The density and lattice parameter a of 6 crystals of space group Fm-3m that contain germanium were obtained from PBEsol calculations run in VASP 6.6.1, and the results are tabulated here.

```
crystal,density (g/cm³),a (Å)
CaGeH6,1.73,7.70
Fe3Ge,8.92,5.63
GaGe3,6.51,6.64
NiGe3,7.33,6.30
Zr3Ge,7.33,6.79
K3Ge,2.10,8.44
```

The calculated lattice parameter a was largest for K3Ge (8.44 Å) and smallest for Fe3Ge (5.63 Å). Crystals with a higher density mostly had a smaller lattice parameter a. One counterexample was Zr3Ge, whose density of 7.33 g/cm³ was higher than that of GaGe3, at 6.51 g/cm³. Its lattice parameter a, 6.79 Å, was nevertheless larger than the 6.64 Å found for GaGe3.